Results for crystals that contain copper, density of states near the Fermi level, degree of spin polarisation near the Fermi level and net spin moment per atom

Here are calculated values for 12 crystals that contain copper, covering density of states near the Fermi level, degree of spin polarisation near the Fermi level and net spin moment per atom, obtained with LDA using SIESTA. Before these calculations, all structures had been relaxed with PBEsol. The mean atomic mass does not depend on the calculations at all, as it is fixed by the formula.

<table>
<tr><th>crystal</th><th>DOS within 0.2 eV of the Fermi level (states/eV per atom)</th><th>degree of spin polarisation (%)</th><th>net moment per atom (μB)</th><th>mean atomic mass (u)</th></tr>
<tr><td>AlCoNiCu (I-4m2)</td><td>1.228</td><td>56.8</td><td>0.191</td><td>52.04</td></tr>
<tr><td>CoNiCu3Pt (P4mm)</td><td>1.107</td><td>60.1</td><td>0.347</td><td>83.89</td></tr>
<tr><td>Co6Cu (R-3m)</td><td>1.044</td><td>63.9</td><td>1.316</td><td>59.59</td></tr>
<tr><td>Co5Cu3 (Fmm2)</td><td>1.035</td><td>65.5</td><td>0.952</td><td>60.66</td></tr>
<tr><td>Co3Cu5 (Im-3m)</td><td>1.028</td><td>72.7</td><td>0.447</td><td>61.82</td></tr>
<tr><td>NiCu2Pt (F-43m)</td><td>1.016</td><td>38.9</td><td>0.103</td><td>95.22</td></tr>
<tr><td>Co2Cu3 (R-3m)</td><td>0.961</td><td>58.2</td><td>0.567</td><td>61.70</td></tr>
<tr><td>TiCu2Au (P4/mmm)</td><td>0.948</td><td>8.4</td><td>0.052</td><td>92.98</td></tr>
<tr><td>CoCu6Pt (P4/mmm)</td><td>0.793</td><td>58.6</td><td>0.169</td><td>79.41</td></tr>
<tr><td>HfTiCu3 (P4mm)</td><td>0.540</td><td>0.9</td><td>0.025</td><td>83.40</td></tr>
<tr><td>RbVCuN2 (P-4m2)</td><td>0.507</td><td>0.9</td><td>0.056</td><td>45.59</td></tr>
<tr><td>Mn3Cu2PtSb3 (P3m1)</td><td>0.427</td><td>17.8</td><td>1.412</td><td>94.70</td></tr>
</table>

As a rough rule in this table, the degree of spin polarisation near the Fermi level is higher for crystals whose density of states near the Fermi level is higher, although not every pair follows it. This does not hold for AlCoNiCu and Co3Cu5: the density of states near the Fermi level of AlCoNiCu is higher (1.228 states/eV per atom compared with 1.028 states/eV per atom), but its degree of spin polarisation near the Fermi level is lower, 56.8 % against 72.7 %. NiCu2Pt and CoCu6Pt also go against the trend: NiCu2Pt has the higher density of states near the Fermi level (1.016 states/eV per atom against 0.793 states/eV per atom), yet its degree of spin polarisation near the Fermi level is lower, at 38.9 % compared with 58.6 % for CoCu6Pt.